**Results for crystals that contain selenium: shear modulus, Debye temperature and longitudinal speed of sound**

Listed below are 11 crystals that contain selenium with their shear modulus, Debye temperature and longitudinal speed of sound. All values were calculated with PBEsol in the unnamed code.

| crystal | structure | shear modulus (GPa) | elastic Debye temperature (K) | longitudinal speed of sound (km/s) |
|---|---|---|---|---|
| RbLaSeO | Pmm2 | 11.00 | 170.6 | 3.169 |
| GeSn2Te2Se2 | C2/m | 13.32 | 162.4 | 3.254 |
| ZnCd5Te4Se2 | P3m1 | 15.12 | 172.3 | 3.362 |
| Mg2HfGeSe6 | R3 | 20.65 | 226.5 | 4.003 |
| MgZn5Se6 | Pmm2 | 25.43 | 265.2 | 4.382 |
| Pb6Te4SeS | Cmmm | 27.05 | 190.3 | 3.184 |
| CdCu2SiSe2S2 | Fmm2 | 27.69 | 287.9 | 4.757 |
| SnPb5Se2S4 | Cmmm | 30.71 | 224.3 | 3.611 |
| MgVSe2 | C2/m | 42.36 | 357.1 | 5.084 |
| ScSe | rock salt | 43.59 | 355.2 | 5.343 |
| Bi2SeO6 | Ccce | 43.71 | 326.8 | 4.663 |

The shear modulus and the Debye temperature broadly rise together: the crystals with a higher shear modulus mostly have a higher Debye temperature. Against this tendency, Pb6Te4SeS has a higher shear modulus than Mg2HfGeSe6 (27.05 GPa against 20.65 GPa) and still a lower Debye temperature (190.3 K against 226.5 K).